**Effective hole mass, band gap and effective electron mass: calculated values for crystals of space group Cmmm**

For 7 crystals of space group Cmmm, the effective hole mass, band gap and effective electron mass were calculated with PBEsol in ABINIT. The results are listed in the table below. The mean atomic mass follows from the formula of each crystal and therefore does not depend on the calculations.

```
crystal	hole mass (mₑ)	mean atomic mass (u)	band gap (eV)	electron mass (mₑ)
Y2ScAlN4	0.3	38.22	0.316	0.18
NbAsO4	1.6	38.64	0.354	0.23
NbSbO4	1.0	46.44	0.362	0.25
ZrGeO4	1.7	37.98	1.350	0.37
NbBiO4	0.4	60.98	1.376	0.53
NbInO4	1.9	45.29	2.039	0.63
TiSiO4	1.8	23.32	1.096	0.83
```

TiSiO4 has the largest effective electron mass in the table (0.83 mₑ). The smallest effective electron mass is found for Y2ScAlN4 (0.18 mₑ). As a rule, a larger band gap goes with a larger effective electron mass, though not in every case. The tendency does not hold for NbBiO4 and TiSiO4. The band gap of NbBiO4, 1.376 eV, is larger than that of TiSiO4, 1.096 eV, but its effective electron mass, 0.53 mₑ, is smaller than the 0.83 mₑ of TiSiO4. The effective electron mass increases at each step of the series NbAsO4 0.23 mₑ, NbSbO4 0.25 mₑ, NbBiO4 0.53 mₑ, in which only one element changes, moving down a group of the periodic table.